### Table of band gap and effective electron mass for crystals that contain selenium

The table below lists the band gap and effective electron mass I have calculated so far for 8 crystals that contain selenium, using r2SCAN in GPAW 26.7.0. All structures were relaxed beforehand with PBE, and I kept them fixed for the calculations reported here. The mean atomic mass in the table is not a calculated result. It follows directly from the formula of each crystal.

| crystal | structure | band gap (eV) | electron mass (mₑ) | mean atomic mass (u) |
|---|---|---|---|---|
| ZnSe | P6_3mc | 1.7 | 0.12 | 72.18 |
| Rb4SeS | P4/mmm | 2.2 | 0.35 | 75.48 |
| CsKSe3 | Cmc2_1 | 1.0 | 0.56 | 81.78 |
| Rb2Se | antifluorite | 2.2 | 0.33 | 83.30 |
| ZnPbSeS | P3m1 | 1.1 | 0.40 | 95.90 |
| Mn2Cd4Te3Se3 | Pm | 0.6 | 0.08 | 98.27 |
| Ge6SnTe6Se | Cm | 0.5 | 0.27 | 99.93 |
| SnPbTeSe | R3m | 0.4 | 0.13 | 133.12 |

On the whole, a lower mean atomic mass is mostly found in the crystals whose band gap is larger. The trend fails for Rb2Se and ZnSe. Rb2Se leads in band gap, 2.2 eV to 1.7 eV, and yet its mean atomic mass of 83.30 u is higher than the 72.18 u of ZnSe.